# Formation energy and mean nearest-neighbour distance for crystals of space group R3m that contain arsenic

The table below lists the formation energy and mean nearest-neighbour distance of 9 crystals of space group R3m that contain arsenic, calculated at the LDA level with VASP 6.6.1. Unlike the other columns, the mean atomic mass is fixed by the formula and not calculated.

```json
[
  {"crystal": "B4Sb2AsN", "mean atomic mass (u)": 46.96, "formation energy (eV/atom)": 0.492, "mean nearest-neighbour distance (Å)": 1.9401},
  {"crystal": "Al4Sb2AsN", "mean atomic mass (u)": 55.05, "formation energy (eV/atom)": -0.165, "mean nearest-neighbour distance (Å)": 2.3012},
  {"crystal": "AlGa4As5", "mean atomic mass (u)": 68.05, "formation energy (eV/atom)": -0.346, "mean nearest-neighbour distance (Å)": 2.4314},
  {"crystal": "Ga4Sb2AsN", "mean atomic mass (u)": 76.42, "formation energy (eV/atom)": 0.015, "mean nearest-neighbour distance (Å)": 2.3071},
  {"crystal": "Al2In2SbAs3", "mean atomic mass (u)": 78.77, "formation energy (eV/atom)": -0.239, "mean nearest-neighbour distance (Å)": 2.5256},
  {"crystal": "AlTlAsP", "mean atomic mass (u)": 84.31, "formation energy (eV/atom)": -0.123, "mean nearest-neighbour distance (Å)": 2.4712},
  {"crystal": "In4Sb2AsN", "mean atomic mass (u)": 98.97, "formation energy (eV/atom)": 0.109, "mean nearest-neighbour distance (Å)": 2.4919},
  {"crystal": "Sb3As", "mean atomic mass (u)": 110.05, "formation energy (eV/atom)": 0.004, "mean nearest-neighbour distance (Å)": 2.8228},
  {"crystal": "Hg2AsCl", "mean atomic mass (u)": 127.89, "formation energy (eV/atom)": -0.174, "mean nearest-neighbour distance (Å)": 2.5928}
]
```

There is a general tendency for the mean atomic mass to be higher where the mean nearest-neighbour distance is larger. Compare AlGa4As5 with Ga4Sb2AsN: mean nearest-neighbour distance 2.4314 Å against 2.3071 Å, mean atomic mass 68.05 u against 76.42 u. Here the larger mean nearest-neighbour distance comes with a lower mean atomic mass, contrary to the tendency. At the top of the range for mean nearest-neighbour distance is Sb3As, with 2.8228 Å. At the bottom is B4Sb2AsN, with 1.9401 Å. Going down the group, with only one element changing, the mean nearest-neighbour distance rises at each step: B4Sb2AsN 1.9401 Å, Al4Sb2AsN 2.3012 Å, Ga4Sb2AsN 2.3071 Å, In4Sb2AsN 2.4919 Å.